### Calculated maximum zone-centre phonon frequency without LO shift and elastic constant C33 for crystals that contain bromine

The maximum zone-centre phonon frequency without LO shift and elastic constant C33 below were calculated for 14 crystals that contain bromine with PBEsol, using the unnamed code.

```json
[
  {"crystal": "K4PBr", "structure": "R-3m", "max. phonon at Γ, no LO shift (cm⁻¹)": 217.43, "C33 (GPa)": 13.1},
  {"crystal": "Cs5RbBr6", "structure": "P-3m1", "max. phonon at Γ, no LO shift (cm⁻¹)": 106.93, "C33 (GPa)": 17.1},
  {"crystal": "Cs2TiBr3Cl3", "structure": "R3m", "max. phonon at Γ, no LO shift (cm⁻¹)": 318.79, "C33 (GPa)": 20.8},
  {"crystal": "Na3CrBr6", "structure": "P-31c", "max. phonon at Γ, no LO shift (cm⁻¹)": 277.90, "C33 (GPa)": 25.2},
  {"crystal": "K4BrCl3", "structure": "R-3m", "max. phonon at Γ, no LO shift (cm⁻¹)": 187.50, "C33 (GPa)": 25.7},
  {"crystal": "LiCuIBr", "structure": "P3m1", "max. phonon at Γ, no LO shift (cm⁻¹)": 302.23, "C33 (GPa)": 38.3},
  {"crystal": "K2Na3Br5", "structure": "I4/mmm", "max. phonon at Γ, no LO shift (cm⁻¹)": 190.11, "C33 (GPa)": 41.9},
  {"crystal": "RbPb2AsBr2", "structure": "P-6m2", "max. phonon at Γ, no LO shift (cm⁻¹)": 143.29, "C33 (GPa)": 58.0},
  {"crystal": "LiCuBrCl", "structure": "P3m1", "max. phonon at Γ, no LO shift (cm⁻¹)": 371.37, "C33 (GPa)": 58.3},
  {"crystal": "Li5BrCl4", "structure": "I4/mmm", "max. phonon at Γ, no LO shift (cm⁻¹)": 368.14, "C33 (GPa)": 60.0},
  {"crystal": "InSb2BrO4", "structure": "P4/mmm", "max. phonon at Γ, no LO shift (cm⁻¹)": 545.80, "C33 (GPa)": 87.6},
  {"crystal": "Mg2BrCl3", "structure": "P-6m2", "max. phonon at Γ, no LO shift (cm⁻¹)": 343.85, "C33 (GPa)": 135.2},
  {"crystal": "MgZr2BrN3", "structure": "P4/mmm", "max. phonon at Γ, no LO shift (cm⁻¹)": 664.80, "C33 (GPa)": 260.3},
  {"crystal": "Ti2BrN", "structure": "P-6m2", "max. phonon at Γ, no LO shift (cm⁻¹)": 442.42, "C33 (GPa)": 297.2}
]
```

On the whole, the maximum zone-centre phonon frequency without LO shift is higher where the elastic constant C33 is higher. RbPb2AsBr2 goes against this: its elastic constant C33 is higher than that of Cs2TiBr3Cl3 (58.0 GPa against 20.8 GPa), yet its maximum zone-centre phonon frequency without LO shift is lower (143.29 cm⁻¹ against 318.79 cm⁻¹). The highest elastic constant C33 belongs to Ti2BrN at 297.2 GPa, the lowest elastic constant C33 to K4PBr at 13.1 GPa.